**A look at the density of states near the Fermi level, formation energy and Fermi velocity of crystals of space group Amm2**

I ran PBEsol calculations in Quantum ESPRESSO 7.5 for 12 crystals of space group Amm2, and the table collects the resulting density of states near the Fermi level, formation energy and Fermi velocity. No calculation lies behind the mean atomic mass. The formula fixes it. These calculations do not show which of the crystals can be made in practice. Some of them exist only on paper.

```
crystal   DOS within 0.2 eV of the Fermi level (states/eV per atom)  mean atomic mass (u)  formation energy (eV/atom)  mean Fermi velocity (×10⁵ m/s)
VMnB2                                                         0.691                 31.88                     -0.6864                           2.673
LaNbCoAu                                                      0.878                121.93                      0.0186                           3.011
TaMnB2                                                        0.535                 64.38                     -0.6074                           3.068
FePtB2                                                        0.448                 68.14                     -0.1533                           3.205
ScTaPt2                                                       0.629                154.02                     -0.8731                           3.309
Zr2NiPt                                                       0.609                109.06                     -0.7693                           3.465
FePdB2                                                        0.405                 45.97                     -0.1595                           3.606
Zr2GaBi                                                       0.368                115.29                     -0.4195                           3.656
Ca2AgSn                                                       0.487                 76.68                     -0.4961                           4.313
Ca2GaSn                                                       0.324                 67.15                     -0.6230                           4.360
CdHgTeSe                                                      0.243                129.89                     -0.1923                           7.172
ZnHgTeSe                                                      0.217                118.14                     -0.1360                           8.117
```

Crystals with a higher Fermi velocity mostly turn out to have a lower density of states near the Fermi level. The tendency does not hold for ScTaPt2 compared with TaMnB2. Although the Fermi velocity of ScTaPt2 is higher (3.309 ×10⁵ m/s against 3.068 ×10⁵ m/s), its density of states near the Fermi level, 0.629 states/eV per atom, is higher than the 0.535 states/eV per atom of TaMnB2.

Nearly equal Fermi velocities need not mean similar densities of states near the Fermi level. LaNbCoAu has 3.011 ×10⁵ m/s and 0.878 states/eV per atom, TaMnB2 has 3.068 ×10⁵ m/s and 0.535 states/eV per atom. Splitting the table in two, I get a mean Fermi velocity of 3.138 ×10⁵ m/s for the 4 crystals that contain boron and of 4.675 ×10⁵ m/s for the rest. The Fermi velocities range from 2.673 ×10⁵ m/s for VMnB2 up to 8.117 ×10⁵ m/s for ZnHgTeSe.